Values of elastic constant C13, minimum optical phonon frequency, shear modulus and elastic constant C12 were calculated for 17 crystals that contain sulfur using SevenNet-0 in SevenNet and are tabulated here.

| crystal | structure | C13 (GPa) | min. optical phonon at Γ (cm⁻¹) | shear modulus (GPa) | C12 (GPa) |
|---|---|---|---|---|---|
| Mn5HgSe2S4 | P3m1 | 39.72 | 12.0 | 4.99 | 45 |
| Ba2ZnS3 | P-6 | 9.27 | 51.8 | 8.67 | 32 |
| CuInS2 | P6_3/mmc | 42.46 | 15.4 | 13.03 | 31 |
| CdCu3S4 | P3m1 | 58.51 | 18.4 | 13.22 | 66 |
| MoSn3TeS7 | R3m | 19.38 | 42.3 | 13.44 | 19 |
| VSn3TeS7 | R3m | 21.10 | 42.1 | 14.06 | 21 |
| BaPbSeS | R3m | 31.63 | 16.8 | 14.50 | 34 |
| ZnAg2GeS4 | I-42m | 46.21 | 50.8 | 15.87 | 45 |
| GaInS3 | P6_3/mmc | 50.64 | −81.9 | 17.71 | 70 |
| CaMg2Sn2S5 | I4/mmm | 34.81 | 27.1 | 18.03 | 47 |
| Zn4TeSe2S | P3m1 | 36.23 | 35.6 | 19.41 | 46 |
| Pb7Se3S4 | R-3m | 37.55 | 20.1 | 21.16 | 28 |
| Sr2TiNbS6 | P4/mmm | 31.64 | −84.5 | 24.67 | 34 |
| LuTaS4 | P-4m2 | 72.54 | 76.1 | 26.79 | 111 |
| Be7HgTe2S6 | P3m1 | 41.61 | 25.1 | 27.31 | 46 |
| Zr4HfS10 | I4/m | 91.17 | 79.8 | 27.45 | 105 |
| Mg3SO2 | P-3m1 | 37.92 | 145.5 | 53.22 | 85 |

Across the table, LuTaS4 is at the top end of the elastic constant C12 range with 111 GPa, and MoSn3TeS7 is at the bottom end with 19 GPa. Crystals with a higher elastic constant C13 tend to have a higher elastic constant C12 as well, though not without exception. Compare CuInS2 and CaMg2Sn2S5: the elastic constant C13 is 42.46 GPa for CuInS2 and 34.81 GPa for CaMg2Sn2S5, so CuInS2 has the higher elastic constant C13. Its elastic constant C12 is nevertheless lower, at 31 GPa against 47 GPa. Crystals that contain tin, 3 in total, average 29 GPa in elastic constant C12, compared with 56 GPa for the remaining ones.

Negative phonon frequencies in the table correspond to imaginary modes. They mark the structure as unstable in the form considered here. Some of these crystals exist only on paper. Calculations of this kind do not tell whether all of them can be made.